# Overview of volume per atom and density in crystals of space group Cmmm

The volume per atom and density shown here for 11 crystals of space group Cmmm come from PET-OMAD-S calculations run in UPET. Unlike the other columns, the mean atomic mass comes directly from the formula.

| crystal | mean atomic mass (u) | volume per atom (Å³) | density (g/cm³) |
|---|---|---|---|
| TiW7 | 166.84 | 15.7 | 17.6 |
| TaNbW2O8 | 64.13 | 11.4 | 9.4 |
| Ga3Ni5 | 62.83 | 11.4 | 9.1 |
| Ti3NbCo12 | 58.98 | 11.1 | 8.8 |
| TaAl2 | 78.30 | 15.8 | 8.2 |
| TaAlO4 | 45.32 | 10.3 | 7.3 |
| ZrSnO4 | 45.66 | 12.5 | 6.1 |
| NbAl6W | 54.83 | 15.2 | 6.0 |
| Sc7InN8 | 33.85 | 11.3 | 5.0 |
| Sc7GaN8 | 31.03 | 10.9 | 4.7 |
| Sc7AlN8 | 28.36 | 10.8 | 4.4 |

The largest volume per atom in the table belongs to TaAl2 (15.8 Å³), the smallest to TaAlO4 (10.3 Å³). The table shows a tendency for a higher mean atomic mass to go along with a larger volume per atom.

TaNbW2O8 and NbAl6W go against this tendency. The mean atomic mass of TaNbW2O8 is higher (64.13 u against 54.83 u), but its volume per atom is smaller (11.4 Å³ against 15.2 Å³). Down the group, with all else equal, the volume per atom rises step by step: Sc7AlN8 10.8 Å³, Sc7GaN8 10.9 Å³, Sc7InN8 11.3 Å³. A mean volume per atom of 14.1 Å³ is found for the 3 crystals that contain tungsten, against 11.8 Å³ for the others.